Below are lattice parameter a and density of states near the Fermi level of 11 crystals of space group P-3m1 that contain antimony. All values were calculated in VASP with PBE.

| crystal | a (Å) | DOS within 0.2 eV of the Fermi level (states/eV per atom) |
|---|---|---|
| Mg2Sb3 | 4.779 | 0.342 |
| SrZn2Sb2 | 4.560 | 0.043 |
| SrCu2Sb2 | 4.501 | 0.482 |
| CaZn2Sb2 | 4.495 | 0.043 |
| CuAuSb2 | 4.356 | 0.438 |
| In2AuSb3 | 4.297 | 0.561 |
| ZnNiSb2 | 4.271 | 0.412 |
| AlIn2Sb3 | 4.270 | 0.623 |
| NiAuSb2 | 4.212 | 0.446 |
| MnNiSb2 | 3.988 | 0.726 |
| NbMnSb2 | 3.960 | 0.619 |

Where the density of states near the Fermi level is higher, the lattice parameter a is mostly smaller. Compared with ZnNiSb2, SrCu2Sb2 has the higher density of states near the Fermi level (0.482 states/eV per atom against 0.412 states/eV per atom), yet its lattice parameter a of 4.501 Å is larger than the 4.271 Å of ZnNiSb2. Averaged over the 3 crystals that contain zinc, the density of states near the Fermi level is 0.166 states/eV per atom. Over the others it is 0.530 states/eV per atom.